**Minimum optical phonon frequency, lattice parameter a, longitudinal speed of sound and lattice parameter b of crystals of space group P2_1 that contain silicon**

This table covers minimum optical phonon frequency, lattice parameter a, longitudinal speed of sound and lattice parameter b for 14 crystals of space group P2_1 that contain silicon. The numbers come from calculations. They were run in UPET with PET-OMat-S.

<table>
<tr><th>crystal</th><th>min. optical phonon at Γ (cm⁻¹)</th><th>a (Å)</th><th>longitudinal speed of sound (km/s)</th><th>b (Å)</th></tr>
<tr><td>PdPtSiGe</td><td>52.54</td><td>4.943</td><td>3.838</td><td>4.6354</td></tr>
<tr><td>IrRuSiGe</td><td>92.42</td><td>4.807</td><td>4.247</td><td>4.9041</td></tr>
<tr><td>Pt4Si3Ge</td><td>41.63</td><td>5.726</td><td>4.297</td><td>5.9845</td></tr>
<tr><td>FePtSiGe</td><td>60.04</td><td>4.642</td><td>4.341</td><td>4.7056</td></tr>
<tr><td>Ir2SiGe</td><td>84.57</td><td>4.864</td><td>4.612</td><td>4.8438</td></tr>
<tr><td>Re2SiGe</td><td>86.53</td><td>4.874</td><td>4.956</td><td>4.8732</td></tr>
<tr><td>CoIrSi2</td><td>86.44</td><td>4.595</td><td>5.728</td><td>4.6325</td></tr>
<tr><td>Mn2SiGe</td><td>137.44</td><td>4.646</td><td>5.855</td><td>4.6438</td></tr>
<tr><td>CoPdSi2</td><td>97.24</td><td>4.634</td><td>5.883</td><td>4.6690</td></tr>
<tr><td>PdRuSi2</td><td>92.92</td><td>4.784</td><td>6.035</td><td>4.7463</td></tr>
<tr><td>NiMoSi2</td><td>122.89</td><td>4.740</td><td>6.455</td><td>4.6417</td></tr>
<tr><td>TiMnSi2</td><td>135.20</td><td>4.710</td><td>6.884</td><td>4.8233</td></tr>
<tr><td>CrMoSi2</td><td>142.67</td><td>4.752</td><td>7.042</td><td>4.7487</td></tr>
<tr><td>Mg2SiGeN4</td><td>183.40</td><td>5.436</td><td>8.732</td><td>5.1149</td></tr>
</table>

The longitudinal speed of sound tends to follow the minimum optical phonon frequency. Crystals whose minimum optical phonon frequency is higher mostly have a longitudinal speed of sound that is higher. An exception is IrRuSiGe compared with Ir2SiGe. Its minimum optical phonon frequency is higher: 92.42 cm⁻¹ versus 84.57 cm⁻¹. Its longitudinal speed of sound is lower: 4.247 km/s versus 4.612 km/s. Consider the crystals that contain platinum. There are 3 of them. On average their longitudinal speed of sound is 4.159 km/s, against 6.039 km/s for the others.

Some crystals in this list exist only on paper. Whether the others can all be made is not shown by these calculations.